This table summarizes effective hole mass, minimum direct gap and effective electron mass of 7 crystals of two elements, as computed at the LDA level with PySCF. Prior to these calculations, the geometries were relaxed using r2SCAN.

\begin{tabular}{lrrr}
\hline
crystal & hole mass (mₑ) & minimum direct gap (eV) & electron mass (mₑ) \\
\hline
RbBr (rock salt) & 1.30 & 3.831 & 0.358 \\
CaSe (rock salt) & 0.36 & 2.934 & 0.353 \\
SrSe (rock salt) & 0.37 & 2.542 & 0.377 \\
B6Sb (R-3m) & 0.54 & 2.439 & 0.222 \\
CsAu (CsCl type) & 0.17 & 1.534 & 0.239 \\
Si5Ge (P-3m1) & 0.19 & 1.018 & 0.264 \\
Si11Ge (P3m1) & 0.24 & 0.870 & 0.275 \\
\hline
\end{tabular}

Where the effective hole mass is larger, the minimum direct gap is usually larger too. Compared with CaSe, B6Sb has a larger effective hole mass (0.54 mₑ versus 0.36 mₑ) and yet a smaller minimum direct gap (2.439 eV versus 2.934 eV). We find the smallest minimum direct gap for Si11Ge, 0.870 eV, and the largest for RbBr, 3.831 eV.